I calculated the ionisation energy, minimum direct gap and electron affinity of 12 films with (100) faces with RPBE, using VASP, and the values are collected in the table below. Before these calculations I had relaxed the crystal structures with PBEsol.

| crystal | crystal structure | film | ionisation energy (eV) | minimum direct gap (eV) | electron affinity (eV) |
|---|---|---|---|---|---|
| HfO2(100) | Pca2_1 | 5.2 Å | 7.2 | 4.18 | 3.069 |
| NbGaO4(100) | C2/m | 6.0 Å | 7.4 | 3.71 | 3.722 |
| BaIF(100) | P4/nmm | 6.9 Å | 4.7 | 3.12 | 1.591 |
| Sr2HfTiO6(100) | I4/m | 11.2 Å | 6.0 | 3.08 | 2.948 |
| ZnCdF4(100) | Cmmm | 13.9 Å | 8.2 | 2.75 | 5.458 |
| GeO2(100) | P4_2/mnm | 11.1 Å | 8.3 | 2.11 | 6.151 |
| TiO2(100) | P4_2/mnm | 11.5 Å | 7.5 | 2.09 | 5.398 |
| CdHgS2(100) | Pmn2_1 | 8.3 Å | 5.8 | 1.52 | 4.289 |
| Zn2HgSe3(100) | Imm2 | 8.2 Å | 5.5 | 1.42 | 4.047 |
| Si5Ge(100) | I-4m2 | 7.8 Å, H-capped | 4.7 | 1.24 | 3.421 |
| SiGeSn(100) | Ima2 | 8.2 Å, H-capped | 4.4 | 1.00 | 3.444 |
| BaCa2As2(100) | Cmc2_1 | 9.3 Å | 2.9 | 0.55 | 2.388 |

There is a loose tendency for crystals with a higher ionisation energy to have a larger electron affinity too. An exception I noticed is HfO2(100): its ionisation energy of 7.2 eV is above the 5.5 eV of Zn2HgSe3(100), but its electron affinity, 3.069 eV, is smaller than the 4.047 eV I get for Zn2HgSe3(100). A further case is Sr2HfTiO6(100) compared with SiGeSn(100). With 6.0 eV against 4.4 eV, Sr2HfTiO6(100) has a higher ionisation energy, though its electron affinity is smaller, at 2.948 eV for Sr2HfTiO6(100) and 3.444 eV for SiGeSn(100). I get the highest ionisation energy for GeO2(100) (8.3 eV) and the lowest ionisation energy for BaCa2As2(100) (2.9 eV).